### Electron affinity and in-plane Young's modulus of sheets that contain oxygen

We calculated the electron affinity and in-plane Young's modulus of 11 sheets that contain oxygen with r2SCAN, using VASP, and collect the values below.

```
crystal   electron affinity (eV)  in-plane Young's modulus (N/m)
MgH2O2                     0.704                            73.9
Cs2O                       0.771                            13.9
MgMnH4O4                   0.981                            57.4
BiOF                       2.880                           104.8
ZrO2                       3.222                           159.6
BiClO                      4.561                            93.8
BiBrO                      4.755                            90.6
WO2                        5.120                           248.2
PtO2                       5.309                           141.3
SnO2                       5.351                           135.0
TiO2                       5.555                           167.4
```

At the top of the in-plane Young's modulus range stands WO2 with 248.2 N/m. At the bottom stands Cs2O with 13.9 N/m. Crystals with a larger electron affinity mostly have a higher in-plane Young's modulus as well. An exception appears between BiBrO (electron affinity 4.755 eV, in-plane Young's modulus 90.6 N/m) and BiOF (electron affinity 2.880 eV, in-plane Young's modulus 104.8 N/m). The electron affinity is larger for BiBrO, but its in-plane Young's modulus is lower. Another exception appears for SnO2 and ZrO2. The electron affinity of SnO2 is larger (5.351 eV against 3.222 eV), while its in-plane Young's modulus of 135.0 N/m is lower than the 159.6 N/m of ZrO2.